**Calculated volume per atom and density of crystals of space group Cm**

This table collects PBEsol results for the volume per atom and density of 9 crystals of space group Cm. I performed the calculations with the unnamed plane-wave code. Note on the mass column: these values follow from the formulas and were not computed.

| crystal | volume per atom (Å³) | mean atomic mass (u) | density (g/cm³) |
|---|---|---|---|
| AlBN2 | 8.641 | 16.5 | 3.161 |
| Al2Ga3InP6 | 21.257 | 47.0 | 3.670 |
| CrFe10W | 10.473 | 66.2 | 10.494 |
| Ta3Nb4VC8 | 11.072 | 66.3 | 9.950 |
| Co7PtSiGe7 | 12.966 | 71.5 | 9.158 |
| SiGe8Sn | 23.557 | 72.8 | 5.130 |
| Si2Ge3Pb | 24.252 | 80.2 | 5.492 |
| ZnHgSe2 | 25.429 | 106.0 | 6.921 |
| PtTeS | 21.600 | 118.2 | 9.091 |

I observe a tendency for the mean atomic mass to increase along with the volume per atom, with some exceptions. An exception is found for Al2Ga3InP6 and Ta3Nb4VC8: the volume per atom of Al2Ga3InP6 is larger (21.257 Å³ against 11.072 Å³), yet its mean atomic mass is lower (47.0 u against 66.3 u).

Calculations of this type leave open whether each crystal can be made. Several of them are known only on paper.